### Results for films that contain tin: ionisation energy, electron affinity and band gap

Calculations with PBEsol in GPAW 26.7.0 give the ionisation energy, electron affinity and band gap of 9 films that contain tin, collected in the table. Before the calculations, each crystal structure was relaxed with PBE.

```
crystal	crystal structure	film	ionisation energy (eV)	electron affinity (eV)	band gap (eV)
Li2SnN2(10-11)	P-3m1	5.1 Å	3.873	2.752	1.120
Si3Sn(11-20)	R3m	4.1 Å, H-capped	4.990	2.949	2.041
Si2GeSn(11-20)	R3m	8.2 Å, H-capped	4.476	3.352	1.123
GeSnSb2Te5(010)	Cm	6.2 Å	4.477	3.774	0.703
GeSn(11-20)	R-3m	6.6 Å, H-capped	4.578	3.790	0.788
CdSnTe3(11-20)	R3m	4.4 Å	4.974	3.909	1.066
HfSnO4(010)	P2_1/m	7.0 Å	7.220	4.450	2.770
Rb2SnBr6(111)	Fm-3m	6.4 Å	6.349	4.682	1.667
GeSnO4(010)	P2_1/c	9.4 Å	7.992	6.520	1.472
```

In most cases, the electron affinity is larger where the ionisation energy is higher. The trend does not hold for Si3Sn(11-20) and GeSnSb2Te5(010). Although the ionisation energy of Si3Sn(11-20) is higher (4.990 eV versus 4.477 eV), its electron affinity, 2.949 eV, is smaller than that of GeSnSb2Te5(010), 3.774 eV. With 6.520 eV, GeSnO4(010) shows the largest electron affinity. Li2SnN2(10-11) shows the smallest, with 2.752 eV.